Density, density of states near the Fermi level, mean nearest-neighbour distance and formation energy of crystals that contain titanium

For 15 crystals that contain titanium, the density, density of states near the Fermi level, mean nearest-neighbour distance and formation energy were calculated with PBE, using GPAW, and the results are collected in the following table.

```
crystal	structure	density (g/cm³)	DOS within 0.2 eV of the Fermi level (states/eV per atom)	mean nearest-neighbour distance (Å)	formation energy (eV/atom)
HfTi2N3	P-3m1	8.4	0.368	2.17	-1.67
TiAl2Ni	Heusler	4.7	1.031	2.64	-0.31
Ti2AlRu	P4/mmm	6.0	1.026	2.69	-0.49
Ti2FeMo	P2/m	7.1	1.133	2.57	-0.06
TiWC2	R-3m	10.3	0.318	2.17	-0.49
TiTaCN	P4/mmm	10.1	0.352	2.18	-1.06
TiTa2Al	P4/mmm	10.6	1.138	2.82	-0.06
TiMo3N4	P-3m1	8.2	0.437	2.16	-0.69
TiAg	CsCl type	7.3	0.898	2.84	0.12
TiNb2N3	P-3m1	7.4	0.456	2.17	-1.24
TiTaAl6	Cmmm	5.1	0.299	2.72	-0.37
TiNbSi2	P-6m2	5.2	0.490	2.68	-0.40
TiAlCuAg	P4mm	6.6	0.715	2.68	-0.16
TiFeSn	half-Heusler	6.7	0.983	2.61	-0.10
TiPdGe	P-62m	7.9	0.502	2.58	-0.68
```

A tendency can be seen in the table: a higher formation energy mostly comes with a larger mean nearest-neighbour distance. Compare Ti2FeMo with Ti2AlRu. The formation energy is higher for Ti2FeMo (-0.06 eV/atom, against -0.49 eV/atom), while the mean nearest-neighbour distance of Ti2FeMo is smaller (2.57 Å, against 2.69 Å). TiAg shows the largest mean nearest-neighbour distance in the table (2.84 Å), while the smallest belongs to TiMo3N4 (2.16 Å).